### Calculated values of degree of spin polarisation near the Fermi level and maximum atomic spin moment for crystals that contain rhodium

We calculated the degree of spin polarisation near the Fermi level and maximum atomic spin moment of 7 crystals that contain rhodium with revPBE, using FLEUR MaX-R8.1, and collect the results in the table below. Prior to these calculations, the crystal structures were relaxed with PBEsol. The column for the mean atomic mass contains values derived from the chemical formulae, not from the calculations.

| crystal | structure | mean atomic mass (u) | degree of spin polarisation (%) | max. spin moment of an atom (μB) |
|---|---|---|---|---|
| AlFe2Rh | P4/mmm | 60.40 | 43 | 2.123 |
| Fe4Co3Rh | P4/mmm | 62.89 | 61 | 2.871 |
| Al2Co3Rh3 | P-6m2 | 67.44 | 43 | 1.537 |
| Co2RhRu | P3m1 | 80.46 | 8 | 1.719 |
| CoRh | Cmcm | 80.92 | 8 | 1.825 |
| Co2RhIr | P3m1 | 103.25 | 3 | 1.774 |
| Cu2PtRh | I-4m2 | 106.27 | 10 | 0.320 |

The mean atomic mass and the degree of spin polarisation near the Fermi level are inversely correlated: where the mean atomic mass is higher, the degree of spin polarisation near the Fermi level is usually lower. This trend is not without exceptions. Cu2PtRh has a higher mean atomic mass than Co2RhRu (106.27 u against 80.46 u), yet its degree of spin polarisation near the Fermi level is higher (10 % against 8 %). Values of the degree of spin polarisation near the Fermi level span the interval between 3 %, found for Co2RhIr, and 61 %, found for Fe4Co3Rh.